Maximum atomic spin moment and degree of spin polarisation near the Fermi level for a set of crystals of space group C2/m

For 9 crystals of space group C2/m, the table gives maximum atomic spin moment and degree of spin polarisation near the Fermi level. The values come from LDA calculations run in SIESTA. Before these calculations, all structures had been relaxed with PBE. Only the mean atomic mass is not calculated. It is fixed by the formula.

```
crystal    max. spin moment of an atom (μB)  degree of spin polarisation (%)  mean atomic mass (u)
Sr2HfRuO6                             1.313                            80.57                  55.1
FeNi3                                 2.706                            72.97                  58.0
Co2Pd                                 1.756                            73.75                  74.8
Fe3Ni5Pt2                             2.784                            66.08                  85.1
FePd3                                 3.232                            63.19                  93.8
Ni2Pt                                 0.671                            67.21                 104.2
Ni2AgAu                               0.403                            61.43                 105.6
FePt3                                 3.123                            27.31                 160.3
FeAu3                                 3.074                            66.17                 161.7
```

On the whole, degree of spin polarisation near the Fermi level runs against mean atomic mass: where the mean atomic mass is higher, the degree of spin polarisation near the Fermi level tends to be lower. Compare Ni2Pt with Fe3Ni5Pt2. Ni2Pt has the higher mean atomic mass, 104.2 u against 85.1 u, and still its degree of spin polarisation near the Fermi level of 67.21 % is higher than the 66.08 % of Fe3Ni5Pt2.

Averaged over the 3 crystals that contain platinum, the degree of spin polarisation near the Fermi level is 53.53 %. The remaining crystals average 69.68 %. Sr2HfRuO6 and FePt3 mark the two ends of the range in degree of spin polarisation near the Fermi level, with 80.57 % and 27.31 %.